### Antimony-doped crystals that contain oxygen: calculated change in volume per atom and distance to the site's neighbours

We report the change in volume per atom and distance to the site's neighbours of 10 antimony-doped crystals that contain oxygen, calculated at the r2SCAN level with VASP.

| crystal | crystal structure | defect | change in volume (%) | mean distance to neighbours (Å) |
|---|---|---|---|---|
| K2Sn2O3 | R-3m | Sb-doped, cell of 28 atoms | -1.93 | 1.989 |
| HfSnO4 | Cmmm | Sb-doped, cell of 24 atoms | 0.94 | 2.101 |
| KLaTi2O6 | P4/mmm | Sb-doped, cell of 40 atoms | 1.29 | 1.963 |
| Ba2HfTiO6 | Amm2 | Sb-doped, cell of 40 atoms | 1.41 | 2.102 |
| SrTiO3 | cubic perovskite | Sb-doped, cell of 35 atoms | 1.48 | 1.961 |
| RhO2 | P4_2/mnm | Sb-doped, cell of 24 atoms | 1.80 | 1.977 |
| KAlSiO4 | P6_3 | Sb-doped, cell of 42 atoms | 2.87 | 1.943 |
| Mg4ZnO5 | R-3m | Sb-doped, cell of 40 atoms | 4.33 | 2.312 |
| Zn2Sn3O8 | P6_3mc | Sb-doped, cell of 26 atoms | 4.93 | 2.181 |
| Mg2SiO4 | Cmc2_1 | Sb-doped, cell of 42 atoms | 5.20 | 2.088 |

Here the distance to the site's neighbours and the change in volume per atom appear largely unrelated. The distance to the site's neighbours hardly separates Sb-doped Ba2HfTiO6 (2.102 Å) from Sb-doped Mg2SiO4 (2.088 Å), whereas the change in volume per atom does (1.41 % versus 5.20 %). In this set, the change in volume per atom spans -1.93 % (Sb-doped K2Sn2O3) to 5.20 % (Sb-doped Mg2SiO4). The 3 crystals that contain potassium have a mean change in volume per atom of 0.74 %, compared with 2.87 % for the rest.